# Calculated density, volume per atom, formation energy and bulk modulus of crystals of space group Pmmm

For 8 crystals of space group Pmmm, I computed the density, volume per atom, formation energy and bulk modulus with VASP at the r2SCAN level, and the results are collected in the following table.

```
crystal    density (g/cm³)  volume per atom (Å³)  formation energy (eV/atom)  bulk modulus (GPa)
AgPtW3Mo3            15.11                15.688                       0.250               275.9
VNi4Mo                9.10                11.611                      −0.132               242.5
VPdPt                13.65                14.287                      −0.458               243.0
Pb4Te3Se              7.98                33.572                      −0.540                44.0
Pb4SeS3               7.62                27.363                      −0.672                56.0
Si3SnO8               5.14                 8.912                      −2.484               277.8
Si3GeO8               4.82                 8.181                      −2.626               296.9
TiSi3O8               4.24                 8.495                      −2.954               282.8
```

As a tendency, the volume per atom and the bulk modulus run in opposite directions: the crystals whose volume per atom is larger mostly have a bulk modulus that is lower. AgPtW3Mo3 does not fit this tendency: its volume per atom is larger than that of VNi4Mo (15.688 Å³ against 11.611 Å³), yet its bulk modulus is higher (275.9 GPa against 242.5 GPa). The 3 crystals that contain oxygen have a mean bulk modulus of 285.8 GPa, and the others one of 172.3 GPa.